Summary of computed Poisson's ratio, formation energy and longitudinal speed of sound for crystals of space group P3m1

For 8 crystals of space group P3m1, the Poisson's ratio, formation energy and longitudinal speed of sound were calculated with PET-MAD-S 1.6 using UPET 0.3.1. The results are given in the table below.

| crystal | Poisson's ratio | formation energy (eV/atom) | longitudinal speed of sound (km/s) |
|---|---|---|---|
| Ti2AlRu | 0.316 | -0.24 | 5.771 |
| MoSi3C4 | 0.250 | -0.05 | 9.318 |
| TaNbN2 | 0.380 | -0.93 | 5.775 |
| B4Sb2AsP | 0.185 | 0.13 | 7.042 |
| ZrWC | 0.373 | -0.42 | 5.065 |
| ZrHfNbN3 | 0.282 | -1.68 | 6.202 |
| Ga2InSb3 | 0.266 | -0.22 | 3.758 |
| TiSi2C3 | 0.246 | -0.26 | 10.012 |

The formation energy tended to be lower where the Poisson's ratio was higher, with some exceptions. The trend was broken by ZrWC and ZrHfNbN3: although the Poisson's ratio was higher for ZrWC (0.373) than for ZrHfNbN3 (0.282), the formation energy of ZrWC was higher, at -0.42 eV/atom against -1.68 eV/atom. Another exception concerned Ga2InSb3 and TiSi2C3. The Poisson's ratio of Ga2InSb3, 0.266, was higher than the 0.246 of TiSi2C3, whereas its formation energy, -0.22 eV/atom, was higher than the -0.26 eV/atom found for TiSi2C3.